**Band gaps of crystals that contain phosphorus**

For 15 crystals that contain phosphorus I ran PBE calculations in Quantum ESPRESSO to get the band gaps. The values are in the table. The structures are not relaxed at this level. I took them from a PBEsol relaxation done beforehand. I took the mean atomic mass from the formula, not from the calculations.

| crystal | structure | band gap (eV) | mean atomic mass (u) |
|---|---|---|---|
| LaWP3 | R-3c | 0.000 | 83.1 |
| Au4PBrO4 | C2/m | 0.000 | 96.3 |
| TaNbP2 | Pmm2 | 0.000 | 84.0 |
| LaOs4P12 | Im-3 | 0.000 | 74.8 |
| AlInSbP | Pmm2 | 0.307 | 73.6 |
| Al2GaInP4 | Pmm2 | 1.554 | 45.3 |
| PtPN3 | Amm2 | 0.000 | 53.6 |
| AlGa5P6 | P3m1 | 1.443 | 46.8 |
| AlInP2 | Pmn2_1 | 1.530 | 50.9 |
| In6SbAs4P | P3m1 | 0.000 | 95.1 |
| Al2B2PN3 | P3m1 | 0.877 | 18.6 |
| Cs2SiP2 | Ibam | 1.324 | 71.2 |
| GaP | wurtzite | 1.392 | 50.3 |
| Al6Sb3As2P | Cm | 0.455 | 59.0 |
| Ga3AsP2 | P3m1 | 1.252 | 57.7 |

As a rough rule, a higher mean atomic mass comes with a smaller band gap in these crystals. I note AlInP2 as an exception. Against Al2B2PN3, it has the higher mean atomic mass (50.9 u against 18.6 u), while its band gap is larger (1.530 eV against 0.877 eV). The 4 crystals that contain gallium have a mean band gap of 1.410 eV, the others one of 0.408 eV.